Calculations with r2SCAN+SOC in VASP 6.6.1 give the densities of states near the Fermi level of the 14 crystals of two elements shown in the table. All structures are those obtained by prior relaxation with PBEsol. Mean atomic masses derive from the formulas, not from the calculations.

```
crystal	structure	DOS within 0.2 eV of the Fermi level (states/eV per atom)	mean atomic mass (u)
TaN	NiAs type	0.15	97
Si2Sn	Imma	0.39	58
Sn5Bi3	R3m	0.46	153
AgIr3	P4/mmm	0.70	171
Si3Sn7	Imm2	0.48	92
Si2Sn	P6/mmm	0.51	58
Al3Ag	P4/mmm	0.32	47
Zr2Te3	R-3	0.42	113
PtSn2	fluorite	0.32	144
TaFe3	Cu3Au type	0.85	87
LiBi	P4/mmm	0.31	108
PdSn	Pnma	0.22	113
AgMo3	P4/mmm	0.70	99
CeS	rock salt	2.34	86
```

Here mean atomic mass gives no clear indication of density of states near the Fermi level.